# Crystals of space group R-3m and their calculated band gap on the k-point mesh, volume per atom and net spin moment per atom

Below are calculated values of the band gap on the k-point mesh, volume per atom and net spin moment per atom for 12 crystals of space group R-3m, obtained with PBE+U in VASP. Gaps under 0.1 eV are given as zero. The column of mean atomic masses is derived from the formulas, not from the calculations.

| crystal | gap on the k-point mesh (eV) | volume per atom (Å³) | mean atomic mass (u) | net moment per atom (μB) |
|---|---|---|---|---|
| EuMn6Fe6B6 | 0.00 | 10.79 | 46 | 0.706 |
| Eu3Al7Pt2 | 0.00 | 20.86 | 86 | 1.803 |
| LaGd2Ni9 | 0.00 | 14.87 | 82 | 1.113 |
| Li3Cr3NiO8 | 0.43 | 9.59 | 24 | 0.600 |
| Mn3Cr2FeO8 | 0.18 | 11.56 | 32 | 1.643 |
| Rb4CaFe3F12 | 3.45 | 17.17 | 39 | 0.200 |
| SrMn3NiO8 | 1.20 | 13.81 | 34 | 0.846 |
| CoAg5F8 | 0.00 | 16.74 | 54 | 0.286 |
| K4MnNi3F12 | 4.18 | 14.85 | 31 | 0.050 |
| Li2Eu2Fe15 | 0.00 | 13.95 | 61 | 1.013 |
| Na2Cr3BiO8 | 0.74 | 12.66 | 38 | 0.000 |
| Li4Ni3TeO8 | 0.98 | 9.53 | 29 | 0.375 |

Eu3Al7Pt2 stands out with the largest volume per atom, 20.86 Å³, whereas the smallest value, 9.53 Å³, is found for Li4Ni3TeO8. There is a general tendency for the mean atomic mass to be higher where the volume per atom is larger. A counterexample is K4MnNi3F12, whose volume per atom (14.85 Å³) is larger than that of EuMn6Fe6B6 (10.79 Å³) but whose mean atomic mass (31 u) is lower than the value for EuMn6Fe6B6 (46 u). The comparison of Rb4CaFe3F12 and Li2Eu2Fe15 does not fit the tendency either, since Rb4CaFe3F12 has the larger volume per atom, 17.17 Å³ against 13.95 Å³, while its mean atomic mass is lower, 39 u against 61 u for Li2Eu2Fe15.